### On the density, mean nearest-neighbour distance and Young's modulus of crystals of two elements

Collected below are the density, mean nearest-neighbour distance and Young's modulus of 18 crystals of two elements, obtained from SevenNet-l3i5 calculations carried out with SevenNet. The column for mean atomic mass stands apart from the others, being derived from the formula rather than calculated.

```
crystal    structure  mean atomic mass (u)  density (g/cm³)  mean nearest-neighbour distance (Å)  Young's modulus (GPa)
Ta8C5           R-3m                   116            14.48                                2.195                 229.13
Ni2Ir3          C2/m                   139            17.54                                2.596                 254.70
InP          WC type                    73             5.45                                2.815                  37.11
HfCo3     Cu3Au type                    89            11.38                                2.636                 105.57
SrTl       CsCl type                   146             6.96                                3.563                  22.92
AgMo         WC type                   102            10.18                                2.783                  99.05
YAs        rock salt                    82             5.47                                2.919                 101.75
InSb     zinc blende                   118             5.36                                2.877                  32.31
Co3Pd           Imm2                    71             9.55                                2.477                 158.96
Al3Cu5         P-6m2                    50             6.05                                2.411                  70.43
TiMo            Cmmm                    72             7.42                                2.733                  82.70
FeCu3         P4/mmm                    62             8.56                                2.503                 129.60
V3Si           Pm-3n                    45             5.76                                2.423                 145.68
Li3Ag       P6_3/mmc                    32             3.14                                2.838                  22.84
MnNi2         I4/mmm                    57             8.97                                2.431                 275.98
Ru3Sb     Cu3Au type                   106            11.60                                2.781                 125.27
Hf2Ag           Cmmm                   155            12.58                                3.055                  63.00
HgS         wurtzite                   116             7.12                                2.600                  36.75
```

Broadly speaking, Young's modulus and mean nearest-neighbour distance move in opposite directions: the crystals whose Young's modulus is higher mostly show a smaller mean nearest-neighbour distance. Counter to this trend, the Young's modulus of YAs (101.75 GPa) is higher than that of HgS (36.75 GPa), and yet the mean nearest-neighbour distance of YAs (2.919 Å) is larger than that of HgS (2.600 Å). At the upper end of the Young's modulus values stands MnNi2 with 275.98 GPa. The lower end is held by Li3Ag, with 22.84 GPa.